The table lists the effective hole mass, minimum direct gap and effective electron mass of 8 crystals of two elements, calculated with rSCAN in GPAW 26.7.0. The calculations used crystal structures that had been relaxed beforehand with PBEsol.

```
crystal    structure  hole mass (mₑ)  minimum direct gap (eV)  electron mass (mₑ)
HfO2          Pca2_1             2.0                    5.160                 2.0
Lu2O3           R-3c             1.4                    4.600                 0.4
Ga2O3           R-3c             1.4                    3.626                 0.2
Al2O3           R-3c             1.2                    7.011                 0.4
Al2S3           R-3c             0.7                    3.167                 0.5
In2S3           R-3c             0.7                    1.316                 0.1
Ga2S3           R-3c             0.6                    1.303                 0.1
CdSe     zinc blende             0.2                    1.027                 0.1
```

Crystals with a larger minimum direct gap mostly have a larger effective hole mass as well. Al2O3 goes against this tendency: its minimum direct gap is larger than that of Lu2O3 (7.011 eV against 4.600 eV), yet its effective hole mass is smaller (1.2 mₑ against 1.4 mₑ).